We report calculated density and density of states near the Fermi level for 9 crystals that contain tellurium. Calculations used r2SCAN+D3(BJ) in VASP 6.6.1.

\begin{tabular}{lrrr}
\hline
crystal & structure & density (g/cm³) & DOS within 0.2 eV of the Fermi level (states/eV per atom) \\
\hline
YNbTe2Se2 & P-6m2 & 6.0 & 0.90 \\
ReMoTe2Se2 & P3m1 & 8.4 & 0.61 \\
Sb2Te3 & Immm & 6.7 & 0.61 \\
TaMoTe2Se2 & P3m1 & 8.0 & 0.47 \\
SnTe2 & P6\_3mc & 6.5 & 0.32 \\
TiTeSe & P2\_1/m & 5.7 & 0.32 \\
HfTiTe2Se2 & Pm & 6.7 & 0.28 \\
HfSnTe2S2 & P2/m & 6.1 & 0.15 \\
AlBiSb2Te6 & R3m & 6.5 & 0.03 \\
\hline
\end{tabular}

YNbTe2Se2 has the highest density of states near the Fermi level in the table (0.90 states/eV per atom), and AlBiSb2Te6 has the lowest density of states near the Fermi level (0.03 states/eV per atom). Density of states near the Fermi level varies independently of density across the listed crystals, as far as the table shows.

The 5 crystals that contain selenium have a mean density of states near the Fermi level of 0.52 states/eV per atom, against 0.28 states/eV per atom for the remainder. For YNbTe2Se2 and HfSnTe2S2, density agrees closely (6.0 g/cm³ against 6.1 g/cm³), but density of states near the Fermi level does not (0.90 states/eV per atom against 0.15 states/eV per atom).

Such calculations give no indication of whether every crystal here can be made. Some are hypothetical.